This table lists the electron affinity, mean nearest-neighbour distance, surface energy and ionisation energy of 6 films that contain sulfur. We calculate all values with PBEsol in VASP 6.6.1.

| crystal | crystal structure | film | electron affinity (eV) | mean nearest-neighbour distance (Å) | surface energy (J/m²) | ionisation energy (eV) |
|---|---|---|---|---|---|---|
| RbSO2F(001) | P2_1/m | 6.8 Å | 1.917 | 1.83 | 0.07 | 6.33 |
| PbSnS2(010) | Amm2 | 6.1 Å | 4.085 | 2.54 | 0.51 | 4.76 |
| Ba2S3(110) | I4_1md | 6.2 Å | 2.381 | 2.64 | 0.52 | 4.03 |
| NaPrS2(11-20) | R-3m | 4.1 Å | 3.487 | 2.64 | 0.70 | 3.55 |
| RbGdS2(11-20) | R-3m | 6.1 Å | 2.848 | 2.81 | 0.73 | 4.00 |
| Na4SeS(101) | P4/mmm | 15.3 Å | 1.831 | 2.84 | 0.25 | 4.01 |

The ionisation energy and the surface energy tend to move in opposite directions: a higher ionisation energy usually comes with a lower surface energy. PbSnS2(010) breaks the pattern relative to Na4SeS(101). Its ionisation energy is higher (4.76 eV against 4.01 eV), while its surface energy is higher (0.51 J/m² against 0.25 J/m²).